Mean nearest-neighbour distance, formation energy and lattice parameter c of crystals of space group R-3m that contain silicon

Listed here are 7 crystals of space group R-3m that contain silicon together with their mean nearest-neighbour distance, formation energy and lattice parameter c. The calculations used r2SCAN+rVV10 as implemented in the unnamed plane-wave code.

```
crystal  mean nearest-neighbour distance (Å)  formation energy (eV/atom)   c (Å)
FeNiSi4                                 2.29                       -0.30  18.564
NiIrSi4                                 2.36                       -0.44  19.191
CoPtSi4                                 2.31                       -0.44  19.538
TaNiSi4                                 2.34                       -0.21  22.566
TiNiSi4                                 2.35                       -0.36  22.662
HfNiSi4                                 2.37                       -0.36  23.479
ZrNiSi4                                 2.37                       -0.42  23.752
```

At the top of the range in lattice parameter c stands ZrNiSi4 with 23.752 Å. At the bottom stands FeNiSi4 with 18.564 Å. Crystals with a larger lattice parameter c mostly have a larger mean nearest-neighbour distance as well. TaNiSi4 and NiIrSi4 go against this: TaNiSi4 has the larger lattice parameter c of the two (22.566 Å against 19.191 Å), yet its mean nearest-neighbour distance is smaller, 2.34 Å against 2.36 Å. The lattice parameter c changes without a fixed direction along TiNiSi4 22.662 Å, ZrNiSi4 23.752 Å, HfNiSi4 23.479 Å, in which a single element moves down its group.